Calculated density of states near the Fermi level and Fermi velocity for crystals with the fluorite structure

We calculated the density of states near the Fermi level and Fermi velocity for 8 crystals with the fluorite structure, using PBEsol in Elk, and collected the results in the table that follows. The starting point is a set of structures relaxed with PBE, a different method from the one behind these results. The mean atomic mass is just the formula worked out, not something the calculations produce.

```
crystal  mean atomic mass (u)  DOS within 0.2 eV of the Fermi level (states/eV per atom)  mean Fermi velocity (×10⁵ m/s)
ErH2                    56.43                                                      2.410                           0.505
TiSi2                   34.68                                                      1.143                           3.343
FeCu2                   60.98                                                      0.894                           3.328
RuSi2                   52.41                                                      0.765                           5.499
CrH2                    18.00                                                      0.630                           3.190
VH2                     17.65                                                      0.475                           3.426
CoSi2                   38.37                                                      0.351                           7.354
LaH2                    46.98                                                      0.327                           4.972
```

Of all the crystals here, the density of states near the Fermi level is highest for ErH2 (2.410 states/eV per atom) and lowest for LaH2 (0.327 states/eV per atom). On the whole, the higher the Fermi velocity, the lower the density of states near the Fermi level, as a rule rather than without fail. Compare TiSi2 with CrH2. The Fermi velocity is higher for TiSi2 (3.343 ×10⁵ m/s against 3.190 ×10⁵ m/s), but the density of states near the Fermi level of TiSi2 is higher (1.143 states/eV per atom against 0.630 states/eV per atom).